Below you will find volume per atom, net spin moment per atom, band gap and formation energy of 6 crystals that contain selenium. The numbers come from PBE calculations run in Quantum ESPRESSO 7.5.

| crystal | structure | volume per atom (Å³) | net moment per atom (μB) | band gap (eV) | formation energy (eV/atom) |
|---|---|---|---|---|---|
| Sc2FeSe4 | spinel | 23.904 | 0.57 | 0.00 | -1.2026 |
| Sc2NiSe4 | spinel | 23.107 | 0.23 | 0.00 | -1.1633 |
| BaV2PbSe6 | P-6m2 | 24.583 | 0.16 | 0.00 | -0.8146 |
| TiCrSe3 | R3c | 20.228 | 0.46 | 0.00 | -0.7842 |
| Cr2CdSe4 | spinel | 22.888 | 0.86 | 0.38 | -0.5627 |
| CrSe | NiAs type | 18.946 | 1.91 | 0.00 | -0.3028 |

Sorting by volume per atom mostly sorts by formation energy in reverse: crystals with a larger volume per atom generally show a lower formation energy. BaV2PbSe6 goes against this: its volume per atom is larger than that of Sc2FeSe4 (24.583 Å³ against 23.904 Å³), yet its formation energy is higher (-0.8146 eV/atom against -1.2026 eV/atom).